# Films that contain gallium compared by minimum direct gap, electron affinity and ionisation energy

For 6 films that contain gallium, minimum direct gap, electron affinity and ionisation energy were computed using revPBE in GPAW, and the results are collected below. Before these calculations, all structures had been relaxed using PBE.

| crystal | crystal structure | film | minimum direct gap (eV) | electron affinity (eV) | ionisation energy (eV) |
|---|---|---|---|---|---|
| AlGa2N3(010) | Imm2 | 9.5 Å | 2.20 | 3.68 | 5.7 |
| AlGa4P5(100) | Imm2 | 3.9 Å | 2.09 | 3.56 | 5.7 |
| Al4GaAs2P3(100) | Imm2 | 7.9 Å | 1.41 | 4.08 | 5.5 |
| GaPSe4(100) | I-4 | 9.0 Å | 1.43 | 4.15 | 5.4 |
| Ga3As2P(100) | Imm2 | 6.0 Å | 0.92 | 4.55 | 5.0 |
| GaInAsN(11-20) | P3m1 | 5.6 Å | 0.70 | 4.34 | 4.6 |

The ionisation energy mostly runs against the electron affinity here, with some exceptions. Compare Ga3As2P(100) with GaInAsN(11-20). The electron affinity of Ga3As2P(100) is 4.55 eV, that of GaInAsN(11-20) 4.34 eV, and yet the ionisation energy of Ga3As2P(100) (5.0 eV) is higher than that of GaInAsN(11-20) (4.6 eV). Of all entries, Ga3As2P(100) has the largest electron affinity (4.55 eV) and AlGa4P5(100) the smallest (3.56 eV).